Point defects in crystals that contain tin: calculated distance to the site's neighbours and change in volume per atom

For 10 point defects in crystals that contain tin, the distance to the site's neighbours and change in volume per atom were calculated with HSEsol using the unnamed code, and the results are collected in the table below.

| crystal | crystal structure | defect | mean distance to neighbours (Å) | change in volume (%) |
|---|---|---|---|---|
| Ag2HgSnTe2Se2 | Fmm2 | Bi-doped, cell of 32 atoms | 2.90 | 1.509 |
| Ti5Sn3 | P6_3/mcm | Sb-doped, cell of 32 atoms | 2.87 | -0.106 |
| In3Au4Sn3 | P3m1 | Ag-doped, cell of 30 atoms | 2.83 | 0.144 |
| Cu2AuPd6Sn3 | Pmmm | 25% Ga | 2.80 | 1.345 |
| CoSn2 | I4/mcm | Ni-doped, cell of 24 atoms | 2.69 | 0.511 |
| Sn | diamond | 3.12% Fe | 2.63 | -1.304 |
| AuSn | NiAs type | 4.17% Si | 2.62 | -1.295 |
| Ga4SnSb2Te | I-42m | Se-doped, cell of 32 atoms | 2.59 | -1.269 |
| SnS2 | Fd-3m | Re-doped, cell of 24 atoms | 2.41 | -1.072 |
| ZnSnF6 | R-3 | Ga-doped, cell of 32 atoms | 1.89 | -3.651 |

On the whole, the distance to the site's neighbours tends to rise with the change in volume per atom. Re-doped SnS2 and Sn with 3.12% Fe go against this tendency. Re-doped SnS2 has the larger change in volume per atom (-1.072 % against -1.304 %), yet its distance to the site's neighbours is smaller (2.41 Å against 2.63 Å).